Here 11 point defects in crystals that contain niobium are listed with maximum atomic spin moment and gap between filled and empty levels. These values were calculated in the unnamed plane-wave code with HSE06. Before these calculations, all structures were relaxed with r2SCAN.

| crystal | crystal structure | defect | max. spin moment of an atom (μB) | gap between filled and empty levels (eV) |
|---|---|---|---|---|
| Cs3NbO8 | I-42m | Cs vacancy (8-fold site), cell of 47 atoms | 0.1 | 0.000 |
| LiNbO3 | R3c | Rh-doped, cell of 70 atoms | 1.6 | 2.399 |
| Nb2O5 | Pbam | Sn-doped, cell of 28 atoms | 0.7 | 2.059 |
| TaNb2VO10 | Amm2 | 25% Ti | 0.3 | 0.891 |
| Nb2Cu3O8 | P-1 | Ti-doped, cell of 26 atoms | 0.8 | 1.539 |
| Ca2Nb2O7 | Fd-3m | Mo-doped, cell of 44 atoms | 0.6 | 1.632 |
| KNbO3 | P4mm | K vacancy, cell of 29 atoms | 0.2 | 0.000 |
| Lu2TaNbO8 | P2 | N-doped, cell of 24 atoms | 0.6 | 2.321 |
| ScNbO4 | P2/c | Ge-doped, cell of 48 atoms | 0.4 | 0.568 |
| NbAu3Te4 | P-43m | Cd-doped, cell of 32 atoms | 0.4 | 0.353 |
| LaNbO4 | I4_1/a | Ge-doped, cell of 48 atoms | 0.2 | 0.296 |

At 1.6 μB, Rh-doped LiNbO3 has the largest maximum atomic spin moment in the table. At the other end stands the Cs vacancy in Cs3NbO8, with 0.1 μB. The gap between filled and empty levels and the maximum atomic spin moment tend to rise together in this table. One exception is N-doped Lu2TaNbO8. Its gap between filled and empty levels of 2.321 eV exceeds the 1.539 eV of Ti-doped Nb2Cu3O8. Its maximum atomic spin moment, 0.6 μB, is nevertheless smaller than the 0.8 μB of Ti-doped Nb2Cu3O8.